The following table gives calculated distance to the site's neighbours, change in volume per atom and density of states near the Fermi level for 9 point defects in crystals that contain molybdenum. The calculations used r2SCAN and were carried out in VASP.

| crystal | crystal structure | defect | mean distance to neighbours (Å) | change in volume (%) | DOS within 0.4 eV of the Fermi level (states/eV per atom) |
|---|---|---|---|---|---|
| Ga2Mo2C | P6_3/mmc | 25% V | 2.03 | -2.739 | 0.5 |
| TaWMoP3 | Amm2 | 6.67% C | 2.34 | -1.792 | 0.4 |
| TiMoC | I-4m2 | 10% N | 2.07 | -0.489 | 0.6 |
| MoSi4C5 | P3m1 | N-doped, cell of 40 atoms | 1.98 | -0.485 | 0.2 |
| Mo3Ge | Pm-3n | 25% Al | 2.76 | 0.118 | 0.5 |
| Al5Mo | R-3c | 10% Ga | 2.78 | 0.142 | 0.2 |
| TiMo3CN3 | P3m1 | 5.56% B | 2.17 | 0.787 | 0.4 |
| WMoN2 | P-6m2 | 16.7% Sn | 2.69 | 4.694 | 0.5 |
| MoSi | P2_13 | 12.5% Bi | 2.93 | 5.606 | 0.6 |

Of the crystals listed, MoSi with 12.5% Bi has the largest distance to the site's neighbours (2.93 Å) and N-doped MoSi4C5 has the smallest distance to the site's neighbours (1.98 Å). In most rows, a larger distance to the site's neighbours is paired with a larger change in volume per atom. Treat this as a tendency, not a rule.

When TaWMoP3 with 6.67% C and N-doped MoSi4C5 are compared, the tendency is reversed: TaWMoP3 with 6.67% C has the larger distance to the site's neighbours, 2.34 Å against 1.98 Å, yet its change in volume per atom is smaller, -1.792 % against -0.485 %. Mo3Ge with 25% Al and TiMo3CN3 with 5.56% B form a further exception. Mo3Ge with 25% Al has 2.76 Å for its distance to the site's neighbours and TiMo3CN3 with 5.56% B has 2.17 Å, so the distance to the site's neighbours of Mo3Ge with 25% Al is larger. Even so, Mo3Ge with 25% Al has a change in volume per atom of 0.118 %, which is smaller than the 0.787 % of TiMo3CN3 with 5.56% B. Splitting the table by whether the crystals contain carbon gives a mean distance to the site's neighbours of 2.06 Å for those 4 crystals and 2.70 Å for the rest.